### Calculated band gap, volume per atom and lattice parameter c for crystals of space group Pmc2_1 that contain nitrogen

Collected here are 11 crystals of space group Pmc2_1 that contain nitrogen together with their band gap, volume per atom and lattice parameter c, as calculated in Quantum ESPRESSO 7.5 with PBEsol. Calculations like these cannot confirm that every one of these crystals is obtainable, and a number of them exist only on paper.

```
crystal  band gap (eV)  volume per atom (Å³)  c (Å)
ScAlN2            1.62                11.664  4.501
AlBSbN            0.00                17.106  4.734
AlBPN             0.66                11.515  5.003
GaAlN2            2.97                10.920  5.098
ScGaN2            2.47                12.646  5.100
GaBPN             0.28                11.704  5.123
InBPN             0.00                13.599  5.187
ScInN2            1.72                14.692  5.463
Al2PN             0.49                14.720  5.617
Ga2PN             0.16                15.286  5.743
In2PN             0.00                19.862  6.259
```

- The volume per atom and the band gap largely run against each other: a larger volume per atom usually comes with a smaller band gap.
- Not every pair fits, however. Compared with AlBPN, ScGaN2 has the larger volume per atom, 12.646 Å³ against 11.515 Å³, and still its band gap of 2.47 eV is larger than the 0.66 eV of AlBPN.
- The volume per atom ranges from 10.920 Å³ for GaAlN2 up to 19.862 Å³ for In2PN.